Calculated density, mean nearest-neighbour distance and formation energy for crystals that contain gallium

Listed here are 12 crystals that contain gallium together with their density, mean nearest-neighbour distance and formation energy. The values were computed with SevenNet-0+D3(BJ) in SevenNet. The mean atomic mass requires no calculation of the kind described here. It is fixed by the formula.

```
crystal            mean atomic mass (u)  density (g/cm³)  mean nearest-neighbour distance (Å)  formation energy (eV/atom)
GaInSe2 (Cm)                         86             5.20                                2.529                       -0.53
Ga3Tl3TeSe5 (Cm)                    112             6.51                                2.529                       -0.35
AlGaIn2As4 (R3m)                     78             5.09                                2.515                       -0.25
GaS (P-6m2)                          51             3.95                                2.338                       -0.73
Ga2InN3 (Immm)                       49             7.60                                2.130                       -0.08
GaIn3O6 (R3)                         51             6.95                                2.065                       -1.72
ScGaIn2O6 (R-3)                      44             6.13                                2.042                       -2.20
GaInN2 (P3m1)                        53             6.50                                2.004                       -0.25
GaAlN2 (P-4m2)                       31             4.73                                1.909                       -1.08
Al2GaN3 (Pm)                         28             4.26                                1.900                       -1.23
Al3GaO6 (R32)                        25             4.60                                1.882                       -2.83
LiGaO2 (P4_12_12)                    27             3.98                                1.870                       -2.10
```

Of all entries, Ga2InN3 has the highest formation energy (-0.08 eV/atom) and Al3GaO6 the lowest (-2.83 eV/atom). As a tendency, the crystals whose formation energy is higher also show a higher mean atomic mass. An exception is found in Ga2InN3 and GaInSe2: the formation energy of Ga2InN3 is higher (-0.08 eV/atom against -0.53 eV/atom), but its mean atomic mass of 49 u is lower than the 86 u of GaInSe2. Averaged over the 4 crystals that contain oxygen, the formation energy is -2.21 eV/atom, against -0.56 eV/atom for the remaining crystals.